# Films that contain ruthenium: work function, mean nearest-neighbour distance and surface energy

For each of 8 films that contain ruthenium, the table gives the work function, mean nearest-neighbour distance and surface energy as calculated with PBEsol in Quantum ESPRESSO 7.5.

```
crystal	crystal structure	film	work function (eV)	mean nearest-neighbour distance (Å)	surface energy (J/m²)
NiPtRu2(010)	Cm	6.6 Å	4.8	2.51	2.9
PdRuSi2(001)	P2_1	14.2 Å	4.7	2.42	2.0
AlCoNiRu(110)	F-43m	4.1 Å	4.7	2.43	2.2
RuGe(001)	P2_13	9.7 Å	4.7	2.45	1.9
TiAlNiRu(110)	P4mm	4.3 Å	4.6	2.44	2.1
Al2RuN3(010)	Pmmn	4.2 Å	3.9	1.99	1.4
Nb2RuWN3(100)	Imm2	4.2 Å	3.6	2.05	1.7
Y3Ru(010)	Pnma	13.6 Å	2.8	2.75	1.1
```

No clear link between the mean nearest-neighbour distance and the work function appears in these data.